Below, 11 crystals of space group R-3m that contain sulfur are listed together with their density and minimum direct gap, which were obtained from PBEsol calculations in VASP.

| crystal | density (g/cm³) | minimum direct gap (eV) |
|---|---|---|
| LiInS2 | 4.213 | 1.807 |
| SrMgS2 | 3.362 | 3.062 |
| BaPbS2 | 5.868 | 1.698 |
| BaMgS2 | 3.888 | 2.523 |
| SrPb3Se2S2 | 7.036 | 0.697 |
| NaPt2S3 | 6.939 | 1.013 |
| Cs2CdS2O6 | 4.669 | 3.494 |
| CaMgS2 | 2.695 | 3.599 |
| RbScS2 | 3.430 | 2.434 |
| Sn2SO3 | 5.327 | 1.844 |
| MgPb3S4 | 6.802 | 0.509 |

For SrPb3Se2S2 a density of 7.036 g/cm³ was obtained, the highest in the set, and for CaMgS2 one of 2.695 g/cm³, the lowest. Where the density is higher, the minimum direct gap is mostly smaller. One exception is given by Cs2CdS2O6, whose density (4.669 g/cm³) is higher than that of RbScS2 (3.430 g/cm³) while its minimum direct gap (3.494 eV) is larger than that of RbScS2 (2.434 eV). Averaged over the 3 crystals that contain lead, the density is 6.569 g/cm³, while the remaining crystals average 4.315 g/cm³. The density is seen to rise at every step of the series CaMgS2 2.695 g/cm³, SrMgS2 3.362 g/cm³, BaMgS2 3.888 g/cm³, in which a single element is replaced by the next one down its group.